This table covers 17 crystals that contain oxygen. Their mean nearest-neighbour distance, minimum direct gap and density were calculated in VASP at the HSE06 level.

| crystal | mean nearest-neighbour distance (Å) | minimum direct gap (eV) | density (g/cm³) |
|---|---|---|---|
| ZrO2 (Pbcn) | 2.045 | 5.99 | 5.50 |
| ZnSiO3 (Amm2) | 1.698 | 4.84 | 3.59 |
| RbNbO3 (P4mm) | 2.082 | 4.15 | 4.55 |
| TaNO (P2_1/c) | 2.022 | 3.36 | 11.01 |
| SnSiO4 (F-43m) | 1.656 | 5.00 | 2.64 |
| LuMgNO (P4/mmm) | 2.233 | 2.14 | 7.94 |
| ScAgO2 (P6_3/mmc) | 2.087 | 4.27 | 5.51 |
| CsNbO3 (P4mm) | 2.108 | 3.93 | 5.03 |
| Li2CO3 (P6_3/mcm) | 1.569 | 6.34 | 2.53 |
| NaO (P4_2/mnm) | 1.890 | 4.01 | 2.12 |
| LaLuO3 (Pnma) | 2.242 | 6.40 | 8.20 |
| AlAgO2 (R-3m) | 1.966 | 4.20 | 6.27 |
| Sr2SiO4 (I4/mmm) | 2.027 | 6.26 | 5.29 |
| Zn2GeO4 (Cmmm) | 1.887 | 3.06 | 6.06 |
| LaTaO4 (Cmc2_1) | 2.020 | 5.10 | 7.76 |
| Mg2NbAlO6 (Fm-3m) | 2.012 | 3.16 | 4.10 |
| CdSnO3 (R-3) | 2.086 | 2.88 | 7.09 |

Comparing minimum direct gap with density across the table reveals no clear pattern. In this set, the minimum direct gap is largest for LaLuO3 (6.40 eV) and smallest for LuMgNO (2.14 eV). The minimum direct gap of Li2CO3 is 6.34 eV and that of LaLuO3 is 6.40 eV, nearly equal, but the densities differ clearly, 2.53 g/cm³ versus 8.20 g/cm³. The 3 crystals that contain silicon have a mean minimum direct gap of 5.37 eV, the others 4.21 eV.